The table below gives the band gap, surface energy and net spin moment per atom of 6 films that contain sulfur. All values were calculated with PBEsol in VASP.

| crystal | crystal structure | film | band gap (eV) | surface energy (J/m²) | net moment per atom (μB) |
|---|---|---|---|---|---|
| V2Te2S(11-20) | P-6m2 | 5.6 Å | 0.000 | 0.6 | 0.04 |
| GaMo4S8(001) | F-43m | 9.7 Å | 0.000 | 0.5 | 0.04 |
| La2FeS2O2(010) | C2/m | 3.9 Å | 0.261 | 0.8 | 0.57 |
| CrCdTeS(11-20) | P3m1 | 5.7 Å | 0.000 | 0.3 | 0.67 |
| CrCuS2(11-20) | R3m | 3.5 Å | 0.000 | 0.6 | 0.75 |
| CrAgS2(11-20) | R3m | 3.5 Å | 0.000 | 0.5 | 0.75 |

On the whole, a higher surface energy goes together with a larger band gap in this table. The surface energy ranges from 0.3 J/m² for CrCdTeS(11-20) to 0.8 J/m² for La2FeS2O2(010). The 3 crystals that contain chromium have a mean surface energy of 0.5 J/m². For the others, the mean is 0.6 J/m².